Below you'll find 11 crystals of three elements with their density and mean nearest-neighbour distance. These are calculated values. The method was PET-OMAD-S+D3(BJ), run in UPET 0.3.1. The mean atomic mass was not calculated. It is read off from the formula of each crystal.

| crystal | structure | density (g/cm³) | mean atomic mass (u) | mean nearest-neighbour distance (Å) |
|---|---|---|---|---|
| Mg2SeS | F-43m | 2.82 | 39.91 | 2.46 |
| Cd2SeS | P-4m2 | 5.45 | 83.96 | 2.53 |
| MgSnO3 | R-3 | 5.70 | 38.20 | 2.03 |
| Mo2TeS3 | Cm | 6.39 | 69.28 | 2.43 |
| Ba2SnO4 | I4/mmm | 6.82 | 65.34 | 2.21 |
| SiSeS | Pc | 3.52 | 46.37 | 2.18 |
| HfSiO4 | I4_1/a | 7.90 | 45.10 | 1.73 |
| AlGa2N3 | P6_3mc | 5.30 | 34.74 | 1.91 |
| Hg2TeSe | R3m | 8.25 | 151.94 | 2.66 |
| Ga2InSb3 | I-4m2 | 5.83 | 103.26 | 2.65 |
| ZrHf3O8 | Pmm2 | 9.75 | 62.89 | 2.05 |

Hg2TeSe comes out with the largest mean nearest-neighbour distance, 2.66 Å. At the other end is HfSiO4, with 1.73 Å. Crystals with a higher mean atomic mass mostly have a larger mean nearest-neighbour distance as well. It is a tendency, not a strict rule. Compare ZrHf3O8 with Mg2SeS. ZrHf3O8 has the higher mean atomic mass of the two, 62.89 u against 39.91 u. Its mean nearest-neighbour distance is still smaller, 2.05 Å against 2.46 Å. Likewise, HfSiO4 and MgSnO3 do not follow it. For mean atomic mass, HfSiO4 comes out at 45.10 u and MgSnO3 at 38.20 u, so HfSiO4 has the higher mean atomic mass. For mean nearest-neighbour distance, HfSiO4 gives 1.73 Å and MgSnO3 gives 2.03 Å, so the mean nearest-neighbour distance of HfSiO4 is smaller.